### The density of states near the Fermi level and defect formation energy of niobium vacancies in crystals that contain aluminium

Set out below are the density of states near the Fermi level and defect formation energy of 7 niobium vacancies in crystals that contain aluminium. Every value was calculated with GPAW 26.7.0, using PBEsol.

| crystal | crystal structure | defect | DOS within 0.4 eV of the Fermi level (states/eV per atom) | defect formation energy (eV) |
|---|---|---|---|---|
| Nb12Al3In | Pmmm | Nb vacancy (site 4 of 5), cell of 31 atoms | 1.13 | 2.096 |
| TiNbAl6 | Cmmm | Nb vacancy, cell of 31 atoms | 0.35 | 2.666 |
| Nb3AlC2 | P6_3/mmc | Nb vacancy (3-fold site), cell of 47 atoms | 0.30 | 4.079 |
| TiNb2Al9 | C2/m | Nb vacancy, cell of 35 atoms | 0.30 | 2.620 |
| TaNbAl6 | Cmmm | Nb vacancy, −0.75% biaxial strain in the (010) plane, cell of 31 atoms | 0.25 | 2.486 |
| NbAl3 | I4/mmm | Nb vacancy, cell of 35 atoms | 0.22 | 2.642 |
| TaNb2Al9 | Immm | Nb vacancy, cell of 35 atoms | 0.22 | 2.513 |

Within this table, the defect formation energy and the density of states near the Fermi level show no clear relation to one another. The extremes of defect formation energy are found in the Nb vacancy in Nb3AlC2 (4.079 eV) and the Nb vacancy in Nb12Al3In (2.096 eV).

Each defect is treated as neutral, with its energy referred to the pure elements as the source or sink of atoms.